Work function and density of states near the Fermi level of sheets that contain niobium

The table below lists the work function and density of states near the Fermi level of 14 sheets that contain niobium. All values were calculated with PBE+D3(BJ) in VASP.

```
crystal,form,work function (eV),DOS within 0.2 eV of the Fermi level (states/eV per atom)
NbSn3S8,single layer,5.82,0.362
Nb3Se2S4,single layer,5.81,0.868
YNbSe4,3 layers,5.68,0.186
NbMoSe2S2,single layer,5.63,0.458
NbSbS4,2 layers,5.56,0.181
NbSe2,"turned 180°, Se over a hollow",5.56,0.865
ScNb2InSe4S4,2 layers,5.55,0.176
NbWSe3S,single layer,5.46,0.669
NbMoSe4,single layer,5.45,0.685
HfNb3S8,single layer,5.39,0.411
NbS2,"parallel, S over a deeper S",5.36,0.575
HfNbSe4,2 layers,5.00,0.429
NbFeSe4,single layer,4.72,0.270
NbIN,"turned 180°, I over N",3.65,0.566
```

- Among these crystals, the work function is largest for NbSn3S8 (5.82 eV) and smallest for NbIN (3.65 eV).
- Knowing the work function of a crystal here does not say much about its density of states near the Fermi level.
- If the table is split, the 8 crystals that contain sulfur give a mean work function of 5.57 eV, and the remaining crystals give 5.01 eV.
- With 5.56 eV and 5.55 eV, NbSe2 and ScNb2InSe4S4 are very close in work function. Their density of states near the Fermi level, however, is 0.865 states/eV per atom for NbSe2 and 0.176 states/eV per atom for ScNb2InSe4S4.